**Calculated formation energy, maximum atomic spin moment and volume per atom of crystals that contain manganese**

Calculated with PBE+U in VASP, the formation energy, maximum atomic spin moment and volume per atom of 9 crystals that contain manganese are collected in the table below. Unlike the other columns, the mean atomic mass comes from the formula rather than from the calculations.

| crystal | formation energy (eV/atom) | max. spin moment of an atom (μB) | volume per atom (Å³) | mean atomic mass (u) |
|---|---|---|---|---|
| MnZnBi2O6 (R3) | -1.714 | 3.16 | 12.6 | 63.4 |
| La2MnNiO6 (P2_1/c) | -2.840 | 3.19 | 12.0 | 48.7 |
| MnPbCO4 (Pnma) | -1.857 | 4.62 | 14.5 | 48.3 |
| MnAgRhO4 (Imma) | -1.293 | 3.97 | 12.4 | 47.1 |
| Na3Mn2BiO6 (Fddd) | -1.836 | 4.60 | 12.6 | 40.3 |
| V2MnCu3O6 (C2/m) | -1.744 | 4.13 | 12.0 | 37.0 |
| Mn3Co4AgO12 (Im-3) | -1.355 | 3.92 | 9.9 | 35.0 |
| Mn2CrAs2O9 (Iba2) | -1.831 | 4.61 | 15.7 | 32.6 |
| NbMn3P4O16 (Pm) | -2.599 | 4.62 | 13.1 | 26.6 |

In general, a larger volume per atom goes with a larger maximum atomic spin moment in this table. The tendency does not hold for MnZnBi2O6 and V2MnCu3O6. Of the two, MnZnBi2O6 has the larger volume per atom (12.6 Å³ against 12.0 Å³), while its maximum atomic spin moment is smaller: 3.16 μB against 4.13 μB.